### A table of formation energy, density and mean nearest-neighbour distance for crystals that contain tantalum

For 11 crystals that contain tantalum, we calculate the formation energy, density and mean nearest-neighbour distance with PBE+D3(BJ), running the calculations in VASP, and collect the results in the table below. We take the mean atomic mass straight from each formula rather than from the calculations.

```
crystal             formation energy (eV/atom)  mean atomic mass (u)  density (g/cm³)  mean nearest-neighbour distance (Å)
TaReTeSe3 (P3m1)                       −0.3186                121.95              9.4                                 2.59
TaPtSe4 (C2/c)                         −0.4920                115.32              9.0                                 2.51
TaNbW2Se8 (Pmm2)                       −0.6801                106.11              8.6                                 2.56
ZrHfTa2Se8 (P2/m)                      −1.0348                105.28              7.8                                 2.63
TaMo2SnSe8 (P-6m2)                     −0.4998                 93.61              7.3                                 2.61
TaIrS4 (Pmn2_1)                        −0.8860                 83.57              7.5                                 2.39
TaNb3Br4N4 (P3m1)                      −0.5601                 69.61              6.7                                 2.25
Zr2HfTaS8 (P3m1)                       −1.5140                 66.53              5.3                                 2.53
Zr4Hf3TaS16 (P3m1)                     −1.5947                 66.43              5.2                                 2.54
TaMo3S8 (P-6m2)                        −1.0346                 60.44              5.7                                 2.42
TaSbCl8 (P2)                           −1.2424                 58.63              3.4                                 2.37
```

- No crystal here has a formation energy above that of TaReTeSe3, −0.3186 eV/atom, and none falls below that of Zr4Hf3TaS16, −1.5947 eV/atom.
- Where the density is higher, the formation energy tends to be higher too.
- The trend does not hold for ZrHfTa2Se8 and TaNb3Br4N4. The density of ZrHfTa2Se8 (7.8 g/cm³) exceeds that of TaNb3Br4N4 (6.7 g/cm³), while the formation energy of ZrHfTa2Se8 (−1.0348 eV/atom) is lower than the −0.5601 eV/atom of TaNb3Br4N4.
- TaNbW2Se8 likewise defies the tendency when set against TaMo2SnSe8. Its density reaches 8.6 g/cm³, while TaMo2SnSe8 stops at 7.3 g/cm³. Yet the formation energy of TaNbW2Se8, −0.6801 eV/atom, is lower than that of TaMo2SnSe8, −0.4998 eV/atom.
- The 3 crystals that contain zirconium have a mean formation energy of −1.3812 eV/atom, while the others average −0.7142 eV/atom.